**Computed maximum shift of a host atom, outward shift of the neighbours and defect formation energy across point defects in crystals that contain niobium**

Here you will find 11 point defects in crystals that contain niobium together with their maximum shift of a host atom, outward shift of the neighbours and defect formation energy. Every value comes from a PET-OMAD-S calculation run in UPET.

| crystal | crystal structure | defect | max. shift of a host atom (Å) | mean outward shift of neighbours (Å) | defect formation energy (eV) |
|---|---|---|---|---|---|
| TiNbAlC | P-3m1 | Nb vacancy, cell of 31 atoms | 0.1 | 0.00 | 4.1 |
| NbW4 | I4/mmm | W vacancy (next to 4 Nb and 4 W), cell of 24 atoms | 0.1 | -0.04 | 3.3 |
| TaNbIn2N4 | P-6m2 | In-on-Nb antisite, cell of 32 atoms | 0.1 | 0.08 | 4.7 |
| NbN | WC type | Nb vacancy, cell of 35 atoms | 0.1 | 0.10 | 2.9 |
| Ta7NbC8 | C2/m | Ta vacancy (site 1 of 4), cell of 31 atoms | 0.1 | 0.02 | 4.4 |
| Ta6Nb | R-3 | Nb vacancy, cell of 34 atoms | 0.1 | -0.08 | 3.0 |
| Nb3Ga | Pm-3n | Ga-on-Nb antisite, cell of 32 atoms | 0.1 | 0.02 | 0.6 |
| NbSi2C3 | P3m1 | C-on-Si antisite (site 1 of 2), cell of 24 atoms | 0.3 | -0.22 | 3.8 |
| NbVC2 | R-3m | C vacancy, cell of 27 atoms | 0.2 | 0.11 | -0.5 |
| HfTa2NbC3 | R3m | Hf vacancy, cell of 27 atoms | 0.1 | 0.04 | 6.3 |
| NbAlN2 | P-3m1 | Nb-on-Al antisite, +2.4% biaxial strain in the (0001) plane, cell of 36 atoms | 0.1 | 0.05 | 0.7 |

If you sort by outward shift of the neighbours, the C vacancy in NbVC2 comes out on top with 0.11 Å, while the C-on-Si antisite in NbSi2C3 sits at the bottom with -0.22 Å. For these crystals, outward shift of the neighbours and defect formation energy vary largely independently of each other. If you split the table, the 3 crystals that contain nitrogen come to a mean outward shift of the neighbours of 0.08 Å, compared with -0.02 Å for the rest.